# Computed distance to the site's neighbours, change in volume per atom and density of states near the Fermi level of nitrogen-doped crystals

The table lists distance to the site's neighbours, change in volume per atom and density of states near the Fermi level for 14 nitrogen-doped crystals, all calculated with PBE in VASP 6.6.1.

| crystal | crystal structure | defect | mean distance to neighbours (Å) | change in volume (%) | DOS within 0.4 eV of the Fermi level (states/eV per atom) |
|---|---|---|---|---|---|
| LiB2C4 | Cmmm | N-doped, cell of 28 atoms | 1.478 | 0.096 | 0.10 |
| HfC | I4/mmm | N-doped, −0.8% biaxial strain in the (001) plane, cell of 32 atoms | 2.319 | -0.173 | 0.14 |
| LiC6 | P6/mmm | N-doped, cell of 28 atoms | 1.437 | 0.159 | 0.16 |
| TiC | rock salt | N-doped, cell of 54 atoms | 2.163 | -0.225 | 0.16 |
| Si4GeSnC4 | Cm | N-doped, cell of 30 atoms | 1.985 | -0.270 | 0.17 |
| Si3C | P3m1 | N-doped, cell of 36 atoms | 2.047 | 0.270 | 0.21 |
| Ta2Si3C5 | R3m | N-doped, cell of 30 atoms | 1.995 | -0.738 | 0.24 |
| TaC | I4/mmm | N-doped, −1.6% biaxial strain in the (001) plane, cell of 32 atoms | 2.279 | -0.034 | 0.29 |
| HfNbC2 | R-3m | N-doped, cell of 28 atoms | 2.296 | -0.323 | 0.31 |
| HfTaAlC | P-3m1 | N-doped, cell of 32 atoms | 2.205 | -0.378 | 0.33 |
| Ta2NbC3 | I4/mmm | N-doped, cell of 30 atoms | 2.279 | -0.217 | 0.34 |
| Hf2S | P6_3/mmc | N-doped, cell of 24 atoms | 2.440 | -2.236 | 0.40 |
| Nb2C | CdI2 type | N-doped, cell of 27 atoms | 2.193 | -0.309 | 0.47 |
| TaSiC2 | P-4m2 | N-doped, cell of 32 atoms | 2.003 | -0.888 | 0.48 |

The largest change in volume per atom in the table belongs to N-doped Si3C (0.270 %), the smallest change in volume per atom to N-doped Hf2S (-2.236 %). As a rule, though with exceptions, the change in volume per atom is smaller in crystals whose density of states near the Fermi level is higher. Compared with N-doped HfC, N-doped Si3C has a higher density of states near the Fermi level, 0.21 states/eV per atom against 0.14 states/eV per atom, and nevertheless a larger change in volume per atom, 0.270 % against -0.173 %. Mean change in volume per atom: -0.778 % for the 4 crystals that contain hafnium, -0.216 % for all others.